**Calculated band gap and maximum atomic spin moment of crystals of space group I-4**

The table below lists the band gap and maximum atomic spin moment of 6 crystals of space group I-4. All values were calculated with PBEsol in VASP. With PBEsol, calculated band gaps tend to come out smaller than the measured values.

```
crystal    band gap (eV)  max. spin moment of an atom (μB)
NiCu2SnS4            0.0                               0.3
CdCuCl4              0.5                               0.5
Cu4SiSnO8            0.0                               0.5
MgZnNi4O8            0.0                               0.7
MnGa2S4              0.9                               4.1
Gd2WSiO8             2.8                               6.8
```

Taking the 3 crystals that contain copper as one group, their mean band gap is 0.2 eV. The remaining crystals have a mean of 1.2 eV. In most cases, a larger maximum atomic spin moment goes together with a larger band gap. One exception: MgZnNi4O8 has a larger maximum atomic spin moment than CdCuCl4 (0.7 μB against 0.5 μB), while the band gap of MgZnNi4O8 is smaller (0.0 eV against 0.5 eV).